This table brings together 8 point defects in crystals that contain oxygen and their gap between filled and empty levels and maximum atomic spin moment. The numbers come from HSE06 calculations run in VASP. Before these calculations, all structures were relaxed with r2SCAN.

```
crystal   crystal structure                        defect  gap between filled and empty levels (eV)  max. spin moment of an atom (μB)
LiTaO3                  R3c                        25% Te                                     0.689                              0.26
MnSe2O6              P2_1/c                        25% Sb                                     1.675                              2.94
ThTi2O6                C2/c                        25% In                                     1.588                              0.45
CdSnO3                  R-3     N-doped, cell of 40 atoms                                     2.303                              0.58
MgZnCdO3                 Cm                      16.7% Ag                                     1.247                              0.37
TiGeO4              P-42_1m  Ge vacancy, cell of 23 atoms                                     0.935                              0.94
ZnO               rock salt  Zn vacancy, cell of 31 atoms                                     0.000                              0.14
KNbO3                  Amm2    Ru-doped, cell of 40 atoms                                     2.426                              1.96
```

Looking down the gap between filled and empty levels column, the largest value belongs to Ru-doped KNbO3 (2.426 eV) and the smallest to the Zn vacancy in ZnO (0.000 eV). As a rule of thumb, the maximum atomic spin moment tends to be larger where the gap between filled and empty levels is larger. There are exceptions. Not every crystal fits, though. ThTi2O6 with 25% In has a larger gap between filled and empty levels than the Ge vacancy in TiGeO4 (1.588 eV against 0.935 eV), yet a smaller maximum atomic spin moment (0.45 μB against 0.94 μB).